## Survey of minimum optical phonon frequency, maximum zone-centre phonon frequency without LO shift and elastic constant C44 in crystals that contain zinc

Calculations with vdW-DF-C09 in SIESTA 5.4.2 gave the minimum optical phonon frequency, maximum zone-centre phonon frequency without LO shift and elastic constant C44 of the 10 crystals that contain zinc shown below.

| crystal | structure | min. optical phonon at Γ (cm⁻¹) | max. phonon at Γ, no LO shift (cm⁻¹) | C44 (GPa) |
|---|---|---|---|---|
| LiZnN | half-Heusler | 397.6 | 531.2 | 101.08 |
| LiZnP | half-Heusler | 236.1 | 383.3 | 60.27 |
| ZnSiN2 | R3m | 159.6 | 991.9 | 76.87 |
| ZnCl2 | R-3m | 139.1 | 263.4 | 11.08 |
| Li2ZnSnS4 | I-42m | 90.3 | 417.1 | 21.96 |
| ScZnGe | P-62m | 87.9 | 244.6 | 53.55 |
| ZnNiBi2 | P-3m1 | 84.0 | 221.3 | 39.92 |
| Sc2Zn2S5 | P-3m1 | 51.2 | 381.7 | 22.66 |
| Zn2AsI | R3m | 49.3 | 270.3 | 6.24 |
| Zn2TeSe | P3m1 | 45.6 | 234.8 | 20.16 |

A higher minimum optical phonon frequency generally goes with a higher elastic constant C44. An exception is ZnCl2. With a higher minimum optical phonon frequency than ZnNiBi2 (139.1 cm⁻¹ and 84.0 cm⁻¹), it has the lower elastic constant C44 (11.08 GPa and 39.92 GPa). Dividing the table by whether the crystals contain lithium gives 3 crystals with a mean elastic constant C44 of 61.10 GPa and a remainder with a mean of 32.93 GPa. The highest elastic constant C44 in the table belongs to LiZnN (101.08 GPa), the lowest to Zn2AsI (6.24 GPa).